Table of ionisation energy, mean nearest-neighbour distance and electron affinity, calculated with PBEsol in the unnamed plane-wave code, covering 10 films with (100) faces.

```
crystal          crystal structure    film  ionisation energy (eV)  mean nearest-neighbour distance (Å)  electron affinity (eV)
K5Ba2Sb3(100)               I4/mmm  11.6 Å                   2.547                                3.465                    2.24
Ca4Bi2O(100)                I4/mmm   4.7 Å                   3.297                                2.635                    2.64
Sr2ZnAsP(100)               Cmc2_1   6.3 Å                   3.605                                2.619                    3.33
BaAgSeF(100)                P4/nmm   8.6 Å                   3.810                                2.557                    2.53
RuWO4(100)                 P-42_1m   4.8 Å                   5.123                                1.868                    4.99
Cd4HgTe4Se(100)               Imm2   6.8 Å                   5.251                                2.707                    3.94
Sr2TaGaO6(100)                I4/m   8.3 Å                   5.881                                2.019                    2.81
AlAgHg2S4(100)               I-42m  11.5 Å                   6.347                                2.324                    5.02
NbAlO4(100)                   P2_1   4.9 Å                   7.604                                1.838                    4.56
TiO2(100)                     Pbcn   9.1 Å                   7.784                                1.835                    5.34
```

The mean nearest-neighbour distance broadly runs against the ionisation energy: a higher ionisation energy usually comes with a smaller mean nearest-neighbour distance. Against the trend, Cd4HgTe4Se(100) has a mean nearest-neighbour distance of 2.707 Å, larger than the 2.619 Å of Sr2ZnAsP(100), even though its ionisation energy of 5.251 eV is higher than the 3.605 eV of Sr2ZnAsP(100). K5Ba2Sb3(100) has the largest mean nearest-neighbour distance, at 3.465 Å. TiO2(100) has the smallest, at 1.835 Å.